**Calculated mean nearest-neighbour distance and surface energy for films with (100) faces**

The table below gives the mean nearest-neighbour distance and surface energy for 19 films with (100) faces. All numbers come from PBEsol calculations run in VASP 6.6.1.

```
crystal         crystal structure    film  mean nearest-neighbour distance (Å)  surface energy (J/m²)
Na5Br2Cl3(100)               C2/m   4.5 Å                                2.700                   0.20
Al2Ga3Sb5(100)               Imm2   6.5 Å                                2.653                   0.62
TiW4(100)                    C2/m  12.8 Å                                2.616                   3.68
Ta3Ga2(100)                P4/mbm   6.8 Å                                2.595                   2.93
Cu3Ge(100)                   Pmmn   4.2 Å                                2.560                   1.17
LiZrSiAs(100)              P4/nmm   5.4 Å                                2.560                   1.89
GaIn4As4P(100)              I-4m2   4.2 Å                                2.513                   0.49
LaBiSe2O(100)              P4/nmm   8.2 Å                                2.511                   0.54
Al5SbAs4(100)               I-4m2   6.1 Å                                2.477                   0.80
In3As2N(100)                I-4m2   6.1 Å                                2.392                   0.65
PdPtSi2(100)               Pmn2_1   7.1 Å                                2.376                   1.68
GaRu2P(100)                  P2_1   4.7 Å                                2.368                   2.16
Ru2AsP(100)                Pmn2_1   4.8 Å                                2.326                   1.72
Zr2N(100)                  rutile   8.1 Å                                2.211                   2.56
Hf4N3(100)                 I4/mmm   4.5 Å                                2.206                   1.80
Ta2NbC3(100)                 C2/m  20.0 Å                                2.178                   1.76
MgZn2O3(100)               Cmc2_1   4.9 Å                                1.892                   1.12
CsCSN(100)                   Pnma   7.9 Å                                1.784                   0.11
LaTaSi2O8(100)              I-4m2   3.4 Å                                1.729                   0.89
```

The largest mean nearest-neighbour distance in the table belongs to Na5Br2Cl3(100) (2.700 Å). The smallest mean nearest-neighbour distance belongs to LaTaSi2O8(100) (1.729 Å). There is no obvious pattern linking the mean nearest-neighbour distance to the surface energy in these data. The mean nearest-neighbour distance of In3As2N(100) (2.392 Å) is almost equal to that of GaRu2P(100) (2.368 Å). Yet the surface energy differs clearly, with 0.65 J/m² for In3As2N(100) and 2.16 J/m² for GaRu2P(100).